# Calculated band gaps of crystals that contain gallium

The table below lists the calculated band gaps of 17 crystals that contain gallium, obtained with PBE in CP2K 2026.2. Structural relaxation was not part of these runs: it had been done before with PBEsol. The mean atomic mass is not a calculated result: it follows directly from the formula.

| crystal | structure | mean atomic mass (u) | band gap (eV) |
|---|---|---|---|
| Al3GaB2N6 | P3m1 | 21 | 3.589 |
| Al7GaP4N4 | Pm | 27 | 0.000 |
| ScAl2GaN4 | Pm | 28 | 3.239 |
| Sc5GaN6 | P-3m1 | 32 | 0.267 |
| Sc4GaN5 | C2/m | 32 | 0.417 |
| YAl3Ga2N6 | P3m1 | 33 | 0.594 |
| VGaC2 | P3m1 | 36 | 0.000 |
| YAl3Ga3InN8 | Pm | 38 | 1.970 |
| GaInBN3 | Cm | 40 | 1.299 |
| InGaZnO4 | R3m | 45 | 1.205 |
| LuGa2InO6 | P-3m1 | 53 | 1.755 |
| Al5GaAs6 | P3m1 | 55 | 1.231 |
| Ga2AsN | Cm | 57 | 0.428 |
| GaBiO3 | Imma | 65 | 1.268 |
| GaInBi2O6 | P-6m2 | 70 | 1.293 |
| GaGe2Sb3Se8 | C222 | 87 | 0.000 |
| GaCuPtAs | P3m1 | 101 | 0.000 |

Among the crystals, 6 contain aluminium. Their mean band gap is 1.770 eV, while that of the others is 0.721 eV. For this set, knowing mean atomic mass tells us little about band gap.